Calculated band gap, effective hole mass, Young's modulus and longitudinal speed of sound of crystals of space group Pmc2_1

Using the unnamed code with PBEsol, we computed the band gap, effective hole mass, Young's modulus and longitudinal speed of sound for a set of 9 crystals of space group Pmc2_1, listed in the table that follows.

```
crystal,band gap (eV),hole mass (mₑ),Young's modulus (GPa),longitudinal speed of sound (km/s)
AlCdNO,0.8,1.050,139.72,6.262
ZnBeS2,3.1,0.574,118.02,6.544
HfTiPb2N4,1.9,0.605,92.22,3.849
ZnBeTe2,1.6,0.322,77.60,4.168
HfTiO4,2.8,3.724,61.74,4.233
MgZnSe2,1.8,0.378,51.55,4.362
SrLi2CdSb2,0.4,0.236,35.32,3.125
HfWO5,0.8,2.658,32.64,2.456
MoSnO5,1.2,3.934,29.26,2.853
```

As a rule, though not without exceptions, a crystal with a higher longitudinal speed of sound in this table also has a higher Young's modulus. An exception to this trend shows up with MgZnSe2 and HfTiPb2N4. Although MgZnSe2 has the higher longitudinal speed of sound of the two (4.362 km/s against 3.849 km/s), its Young's modulus is lower, at 51.55 GPa against 92.22 GPa. AlCdNO stands out with the highest Young's modulus in the table (139.72 GPa), and MoSnO5 has the lowest Young's modulus (29.26 GPa).